# Table of maximum atomic spin moment and gap between filled and empty levels for point defects in crystals that contain zirconium

Each of the 6 point defects in crystals that contain zirconium in this table comes with its maximum atomic spin moment and gap between filled and empty levels, as calculated with HSE06 in the unnamed plane-wave code. These calculations start from structures that had already been relaxed with another method, PBEsol.

```
crystal      crystal structure                            defect  max. spin moment of an atom (μB)  gap between filled and empty levels (eV)
ZrTiO4                    P2/c         V-doped, cell of 36 atoms                             0.731                                       3.2
Zr2HfSnS2O6               Fmm2        Cu-doped, cell of 24 atoms                             0.700                                       2.6
ZrHf2TiO8                 C222         N-doped, cell of 48 atoms                             0.600                                       2.4
ZrHf3O8                   Pmm2                           6.25% N                             0.588                                       1.8
Ba2ZrHfO6               P4/mmm  F interstitial, cell of 31 atoms                             0.709                                       1.7
Ba2ZrTiO6                Fm-3m      Ba vacancy, cell of 29 atoms                             0.365                                       0.0
```

- Of all the crystals here, V-doped ZrTiO4 has the largest gap between filled and empty levels (3.2 eV) and the Ba vacancy in Ba2ZrTiO6 the smallest (0.0 eV).
- There is a clear tendency here for a larger gap between filled and empty levels to come with a larger maximum atomic spin moment.
- Compare N-doped ZrHf2TiO8 with the F interstitial in Ba2ZrHfO6. N-doped ZrHf2TiO8 has a larger gap between filled and empty levels, 2.4 eV against 1.7 eV, and still its maximum atomic spin moment, at 0.600 μB, is smaller than that of the F interstitial in Ba2ZrHfO6, at 0.709 μB.